In this example, 9 crystals of space group Pmm2 are compared. Their volume per atom, effective hole mass, density and minimum direct gap were calculated with rev-vdW-DF2, using VASP.

| crystal | volume per atom (Å³) | hole mass (mₑ) | density (g/cm³) | minimum direct gap (eV) |
|---|---|---|---|---|
| Al4B4AsN7 | 12.592 | 0.40 | 2.671 | 1.303 |
| SiH5CBrN2Cl2 | 14.966 | 0.24 | 2.071 | 1.267 |
| NbInPb2O6 | 15.189 | 0.74 | 7.851 | 2.481 |
| TaReMo2S8 | 17.833 | 0.78 | 6.328 | 1.397 |
| AlB7As8 | 19.261 | 0.37 | 3.783 | 0.502 |
| AlB3As4 | 19.778 | 0.47 | 3.769 | 0.986 |
| WMo3Se8 | 20.529 | 0.98 | 7.438 | 1.109 |
| W3MoSe8 | 20.588 | 0.92 | 8.598 | 1.102 |
| SiGe | 21.927 | 0.14 | 3.814 | 0.578 |

The largest minimum direct gap in the table is found for NbInPb2O6 (2.481 eV), and the smallest minimum direct gap for AlB7As8 (0.502 eV). It can be seen that volume per atom and minimum direct gap mostly run in opposite directions: the crystals with a larger volume per atom usually have a smaller minimum direct gap. The trend does not hold everywhere. Compared with AlB7As8, W3MoSe8 has a larger volume per atom (20.588 Å³ against 19.261 Å³), but its minimum direct gap is larger (1.102 eV against 0.502 eV). SiH5CBrN2Cl2 and NbInPb2O6 have nearly the same volume per atom, 14.966 Å³ and 15.189 Å³, but clearly different values of minimum direct gap: 1.267 eV for SiH5CBrN2Cl2 and 2.481 eV for NbInPb2O6.